For 15 crystals of space group Imm2, the volume per atom, maximum zone-centre phonon frequency without LO shift and minimum optical phonon frequency were calculated with MACE-MPA-0 in MACE 0.3.16. The values are given below.

| crystal | volume per atom (Å³) | max. phonon at Γ, no LO shift (cm⁻¹) | min. optical phonon at Γ (cm⁻¹) |
|---|---|---|---|
| Hf3Si3N8 | 11.8 | 867.70 | -194.3 |
| SrHfAl2O6 | 10.6 | 762.77 | -173.5 |
| BaCaNb2O6 | 13.5 | 625.00 | -55.2 |
| RbLaPdO3 | 16.4 | 505.03 | -100.3 |
| TiAl2Ni2W | 13.3 | 504.76 | 67.8 |
| Zn6CuO7 | 12.4 | 500.48 | 47.1 |
| Hf2Ti2MoN5 | 10.7 | 496.89 | -83.9 |
| SrCuPbO3 | 15.3 | 469.67 | -77.1 |
| Al3Sb2As4P | 26.2 | 373.50 | -47.0 |
| CoNiMoSi6 | 13.7 | 361.08 | 129.8 |
| V3Co2RuSi3 | 14.4 | 320.10 | 74.2 |
| BaAl2Ga2 | 23.4 | 276.03 | 61.7 |
| EuZn2AlPt | 19.7 | 248.32 | 69.5 |
| MgPb2TeSe2 | 29.1 | 201.09 | -121.2 |
| BaSrSn2Se6 | 29.7 | 157.30 | -46.2 |

As a rule, the maximum zone-centre phonon frequency without LO shift falls as the volume per atom rises in this table. BaCaNb2O6 and Hf2Ti2MoN5 run against this. BaCaNb2O6 has the larger volume per atom (13.5 Å³ against 10.7 Å³), but its maximum zone-centre phonon frequency without LO shift, 625.00 cm⁻¹, is higher than the 496.89 cm⁻¹ of Hf2Ti2MoN5. An exception is also observed between RbLaPdO3 and CoNiMoSi6. With volume per atom values of 16.4 Å³ and 13.7 Å³, the larger volume per atom belongs to RbLaPdO3. However, the maximum zone-centre phonon frequency without LO shift of RbLaPdO3 (505.03 cm⁻¹) is higher than that of CoNiMoSi6 (361.08 cm⁻¹). Of all entries, the volume per atom is largest for BaSrSn2Se6, at 29.7 Å³, and smallest for SrHfAl2O6, at 10.6 Å³. A mean volume per atom of 11.0 Å³ is found for the 3 crystals that contain hafnium, against 18.9 Å³ for the rest.

Where a phonon frequency is given as negative in the table, an imaginary frequency is meant, and the structure cannot be taken as stable in this form. Calculations of this kind do not show whether all of these crystals can be made. Some of them exist only on paper.